Table of minimum direct gaps for crystals that contain silicon

Using VASP 6.6.1, I obtained the minimum direct gaps of 19 crystals that contain silicon at the LAK level. These calculated values are listed in the table. For the geometries, I used structures relaxed beforehand with a different method, PBEsol. Unlike the other columns, the mean atomic mass is not a result of the calculations but is fixed by the formula. Whether all of these crystals can be prepared is not addressed by calculations of this type, and several of them have so far been proposed only on paper.

```
crystal	structure	minimum direct gap (eV)	mean atomic mass (u)
WSi2	P6_222	0.9	80.00
SiSn	zinc blende	1.6	73.40
SiSn	Imm2	0.3	73.40
SiGe5	Imm2	1.3	65.21
SiGe2	Imm2	1.6	57.78
SrSiGePbO6	Pmmm	2.1	49.15
HfSiO4	I-4m2	4.7	45.10
HfSiO4	P2	5.0	45.10
Si2Ge	P-3m1	1.9	42.93
Si2GePbO8	C2	2.5	38.67
HfSi2O6	C222	5.3	36.74
Si2GeSnO8	C2	4.1	31.29
ZnSiN2	R3m	1.4	30.37
Si2SnO6	C2	4.3	30.10
ZrSi5N8	I-4	4.2	24.55
TiSiO4	F-43m	5.0	23.32
TiSiO4	Imm2	4.6	23.32
MgSiN2	Pna2_1	5.6	20.10
SiCO4	C2	5.6	17.35
```

- Although the mean atomic mass is almost equal for ZnSiN2 (30.37 u) and Si2SnO6 (30.10 u), the minimum direct gap is 1.4 eV for the former and 4.3 eV for the latter.
- The mean atomic mass and the minimum direct gap broadly run against each other in this table. A higher mean atomic mass usually comes with a smaller minimum direct gap.
- I find a departure from this tendency in HfSiO4 (I-4m2) and ZnSiN2. The mean atomic mass is 45.10 u for HfSiO4 (I-4m2) and 30.37 u for ZnSiN2, so it is higher for HfSiO4 (I-4m2), yet the minimum direct gap of HfSiO4 (I-4m2), 4.7 eV, is larger than the 1.4 eV of ZnSiN2.
- Of the crystals in the table, 10 contain oxygen. Their minimum direct gap averages 4.3 eV, against 2.1 eV for all others.